# The mean nearest-neighbour distance and band gap of films that contain tin from calculation

Each of the 11 films that contain tin in the table has been treated with HSE06 in the unnamed plane-wave code, and the mean nearest-neighbour distance and band gap given there are the results of these calculations.

```
crystal          crystal structure    film  mean nearest-neighbour distance (Å)  band gap (eV)
Ag2SnTe2Se(010)             Cmc2_1  20.1 Å                               2.6827          0.869
CdSn4Se5(100)                 I4/m   9.3 Å                               2.7327          1.017
Cd2SiSnP4(100)                 I-4   8.6 Å                               2.3624          1.448
Ag2SnSeS2(100)              Cmc2_1  12.2 Å                               2.4318          1.854
CdSnO3(11-20)                  R3c   8.3 Å                               2.0445          2.223
BeAg2SnS4(100)                 I-4   8.4 Å                               2.2093          2.347
SnPb3O6(11-20)                 R-3   5.9 Å                               2.0660          2.564
SnO2(110)                     Pbcn   3.7 Å                               1.9563          3.549
Ba2Sn3O8(110)                 C2/m   5.7 Å                               2.1012          3.570
CaSnO3(10-11)                  R-3   9.1 Å                               2.0533          3.803
Sr2SnO4(110)                  Cmce   7.8 Å                               2.1013          3.941
```

Broadly speaking, mean nearest-neighbour distance and band gap move in opposite directions: the crystals whose mean nearest-neighbour distance is larger mostly show a smaller band gap. The tendency is not without exceptions. Thus Sr2SnO4(110) has a larger mean nearest-neighbour distance than CdSnO3(11-20) (2.1013 Å against 2.0445 Å), yet its band gap is larger: 3.941 eV compared with 2.223 eV. Another departure concerns CaSnO3(10-11), whose mean nearest-neighbour distance of 2.0533 Å is larger than the 1.9563 Å of SnO2(110). Even so, the band gap of CaSnO3(10-11) (3.803 eV) is larger than that of SnO2(110) (3.549 eV). The mean nearest-neighbour distance ranges from 1.9563 Å for SnO2(110) to 2.7327 Å for CdSn4Se5(100).